Results for crystals that contain ruthenium: density, volume per atom and elastic constant C33

Below are density, volume per atom and elastic constant C33 for 15 crystals that contain ruthenium. All numbers come from our own PBEsol calculations in Quantum ESPRESSO.

| crystal | structure | density (g/cm³) | volume per atom (Å³) | C33 (GPa) |
|---|---|---|---|---|
| LiRuN | P6_3mc | 5.46 | 12.365 | 86.80 |
| Ti2AlRu | P4/mmm | 6.28 | 14.783 | 179.71 |
| CaRu2P2 | I4/mmm | 6.46 | 15.646 | 142.76 |
| Al2NiRu | P4/mmm | 7.09 | 12.515 | 337.57 |
| Al2CoRu | P4/mmm | 7.21 | 12.313 | 342.76 |
| Al3NiRhRu | P4mm | 7.48 | 12.713 | 352.79 |
| YRu2Ge2 | I4/mmm | 8.37 | 17.303 | 221.74 |
| Ru4Si3Ge | R3 | 8.84 | 13.182 | 398.96 |
| RuMoN2 | P-3m1 | 9.68 | 9.651 | 695.75 |
| NiRu2 | P6_3/mmc | 11.55 | 12.502 | 529.72 |
| RhRu | P-3m1 | 12.60 | 13.437 | 599.89 |
| TiTa2Ru3 | P4/mmm | 13.16 | 14.989 | 349.55 |
| PtRu2 | CdI2 type | 15.82 | 13.902 | 586.57 |
| IrRu2 | CdI2 type | 16.08 | 13.577 | 746.92 |
| IrRu | P4/mmm | 17.81 | 13.670 | 615.73 |

The table shows the density mostly following the elastic constant C33: higher elastic constant C33, higher density. RuMoN2 and TiTa2Ru3 do not fit the tendency. With the higher elastic constant C33 (695.75 GPa against 349.55 GPa), RuMoN2 still has the lower density (9.68 g/cm³ against 13.16 g/cm³). IrRu2 has the highest elastic constant C33 in the table, at 746.92 GPa, and LiRuN the lowest, at 86.80 GPa. A close match in elastic constant C33 (352.79 GPa for Al3NiRhRu, 349.55 GPa for TiTa2Ru3) goes with a clear difference in density (7.48 g/cm³ against 13.16 g/cm³).